### Density of states near the Fermi level and Fermi velocity in a set of crystals of three elements

Calculations with PBE in FLEUR MaX-R8.1 provide the density of states near the Fermi level and Fermi velocity of 10 crystals of three elements, which are given in the table below. Unlike the other columns, the mean atomic mass is not calculated but taken from the formula.

| crystal | DOS within 0.2 eV of the Fermi level (states/eV per atom) | mean Fermi velocity (×10⁵ m/s) | mean atomic mass (u) |
|---|---|---|---|
| Fe2NiPt (P2/m) | 0.9 | 3.11 | 91 |
| Pd2SiGe (P4/mmm) | 0.5 | 6.12 | 78 |
| MgScAg2 (Heusler) | 0.7 | 4.94 | 71 |
| Al2RhRu (Heusler) | 0.3 | 7.96 | 64 |
| MgInNi2 (Heusler) | 0.6 | 5.64 | 64 |
| FeCoNi2 (I-4m2) | 1.0 | 2.51 | 58 |
| Nb2SiN (P4/mmm) | 0.6 | 5.45 | 57 |
| NbMoN2 (R-3m) | 0.7 | 5.38 | 54 |
| Al2NiRh (P4/mmm) | 0.5 | 5.02 | 54 |
| BeFeNi2 (P4/mmm) | 0.5 | 4.23 | 46 |

In general, a higher density of states near the Fermi level goes together with a lower Fermi velocity. NbMoN2 and BeFeNi2 form an exception: with density of states near the Fermi level values of 0.7 states/eV per atom and 0.5 states/eV per atom, the Fermi velocity of NbMoN2 (5.38 ×10⁵ m/s) is higher than that of BeFeNi2 (4.23 ×10⁵ m/s). The Fermi velocity is highest for Al2RhRu, at 7.96 ×10⁵ m/s, and lowest for FeCoNi2, at 2.51 ×10⁵ m/s. A mean Fermi velocity of 3.28 ×10⁵ m/s is found for the 3 crystals that contain iron, compared with 5.79 ×10⁵ m/s for the rest.